Density of states near the Fermi level, mean nearest-neighbour distance and band gap of crystals that contain magnesium

Using PBEsol in VASP 6.6.1, we calculated the density of states near the Fermi level, mean nearest-neighbour distance and band gap of 15 crystals that contain magnesium, and the results are listed below.

```
crystal     structure  DOS within 0.2 eV of the Fermi level (states/eV per atom)  mean nearest-neighbour distance (Å)  band gap (eV)
Mg7Al           P-6m2                                                       0.41                               3.0883          0.000
LuYMgOs         F-43m                                                       0.59                               2.9935          0.000
LiMg           P4/mmm                                                       0.41                               2.9573          0.000
SrMgCuSb2        P3m1                                                       0.45                               2.8422          0.000
MgHg2TeSe2       Immm                                                       0.37                               2.8223          0.000
Y2MgCdNi         Cmmm                                                       0.83                               2.8089          0.000
Mg3Au        P6_3/mmc                                                       0.29                               2.7290          0.000
Mg4PbBi2P2     P4/mmm                                                       0.60                               2.6890          0.000
MgZn2Cu       Heusler                                                       0.23                               2.6418          0.000
MgZn5P         P4/mmm                                                       0.27                               2.6022          0.000
MgMn2GaNi4       R-3m                                                       0.71                               2.4623          0.000
MgSiAsP           R3m                                                       0.38                               2.3485          0.000
MgHfCu2Se4      P-3m1                                                       0.45                               2.3323          0.000
Mg2CuCl2O2     I4/mmm                                                       0.13                               2.2078          0.000
MgPdO2           R-3m                                                       1.29                               2.1350          0.000
```

Of all entries, Mg7Al has the largest mean nearest-neighbour distance at 3.0883 Å, and MgPdO2 has the smallest mean nearest-neighbour distance at 2.1350 Å. There is no obvious link between mean nearest-neighbour distance and density of states near the Fermi level among these crystals. Keep in mind that a calculation like this cannot show whether each crystal can be made. Some are known only on paper.